**Calculated minimum direct gap, lattice parameter c and mean nearest-neighbour distance for crystals of the CdI2 type**

The table below lists minimum direct gap, lattice parameter c and mean nearest-neighbour distance for 13 crystals of the CdI2 type, calculated with PBE+D3(BJ) in GPAW.

```
crystal  minimum direct gap (eV)  c (Å)  mean nearest-neighbour distance (Å)
TiO2                       2.616   4.51                               1.9737
PtO2                       1.921   4.15                               2.0412
HfO2                       4.912   4.65                               2.1099
ZrO2                       4.432   4.58                               2.1111
SiSe2                      1.132   6.00                               2.4668
MgCl2                      5.556   5.81                               2.5005
HfS2                       1.787   5.75                               2.5413
ZrS2                       1.395   5.70                               2.5535
HfSe2                      1.366   6.07                               2.6690
MgBr2                      4.384   6.26                               2.6720
MgI2                       3.774   6.82                               2.9121
CdI2                       2.578   6.82                               2.9971
PbI2                       2.163   6.97                               3.2382
```

Of all entries, PbI2 shows the largest mean nearest-neighbour distance (3.2382 Å) and TiO2 the smallest (1.9737 Å). In most pairs of crystals, the one with the larger lattice parameter c also has the larger mean nearest-neighbour distance. For SiSe2 and ZrS2 the order is different: SiSe2 has the larger lattice parameter c (6.00 Å versus 5.70 Å), while its mean nearest-neighbour distance (2.4668 Å) is smaller than that of ZrS2 (2.5535 Å). For TiO2 1.9737 Å, ZrO2 2.1111 Å, HfO2 2.1099 Å, only one element changes, moving down a group, but the mean nearest-neighbour distance does not follow a single direction.